What follows is a table of maximum gap near the Fermi level and defect formation energy for 13 point defects in crystals that contain antimony, computed with rev-vdW-DF2 in Quantum ESPRESSO.

```
crystal      crystal structure                                                defect  max. gap near the Fermi level (eV)  defect formation energy (eV)
GeSb2Te4                   R3m     Ge-on-Sb antisite (site 1 of 2), cell of 28 atoms                                0.26                           0.0
GeBiSbS4                   R3m                   Bi-on-Ge antisite, cell of 28 atoms                                0.21                           0.0
Ge2Sb2Te5                P-3m1    Sb-on-Te antisite (next to 3 Sb), cell of 36 atoms                                0.22                           0.2
GeBi2Sb2Te7               P3m1     Sb-on-Bi antisite (site 2 of 2), cell of 36 atoms                                0.27                           0.2
GeSb2Se4                   R3m                   Sb-on-Ge antisite, cell of 28 atoms                                0.31                           0.3
GeSb2S4                    R3m                      H interstitial, cell of 29 atoms                                0.24                           0.5
Sb4Se3S3                    Pm                      S interstitial, cell of 41 atoms                                0.89                           0.8
GeBi3SbTe7                P3m1     Te-on-Bi antisite (site 1 of 3), cell of 36 atoms                                0.32                           1.3
SnBiSbSe4                  R3m                          Sb vacancy, cell of 27 atoms                                0.24                           1.3
SnBiSbTe4                  R3m                          Sn vacancy, cell of 27 atoms                                0.55                           1.3
GeSb2Te2Se2                R3m  Sb vacancy (next to 3 Se and 3 Te), cell of 27 atoms                                0.34                           1.3
ScGe2SbTe5                P3m1    Ge-on-Te antisite (next to 6 Ge), cell of 36 atoms                                0.34                           1.6
BiSbTe2S                    Cm            Sb vacancy (3-fold site), cell of 29 atoms                                0.35                           1.7
```

Of the crystals in the table, the S interstitial in Sb4Se3S3 has the largest maximum gap near the Fermi level (0.89 eV) and the Bi-on-Ge antisite in GeBiSbS4 the smallest maximum gap near the Fermi level (0.21 eV). As a rough guide, the crystals whose defect formation energy is higher are mostly also the ones whose maximum gap near the Fermi level is larger. Compare the Sb vacancy in SnBiSbSe4 with the Sb-on-Ge antisite in GeSb2Se4: the defect formation energy is 1.3 eV for the Sb vacancy in SnBiSbSe4 and 0.3 eV for the Sb-on-Ge antisite in GeSb2Se4, so the Sb vacancy in SnBiSbSe4 has the higher defect formation energy. Even so, its maximum gap near the Fermi level of 0.24 eV is smaller than the 0.31 eV of the Sb-on-Ge antisite in GeSb2Se4. Averaged over the 9 crystals that contain germanium, the maximum gap near the Fermi level is 0.28 eV. For the remaining crystals the mean is 0.51 eV.

We treat the defects as neutral, and the energies assume atoms are exchanged with the pure elements.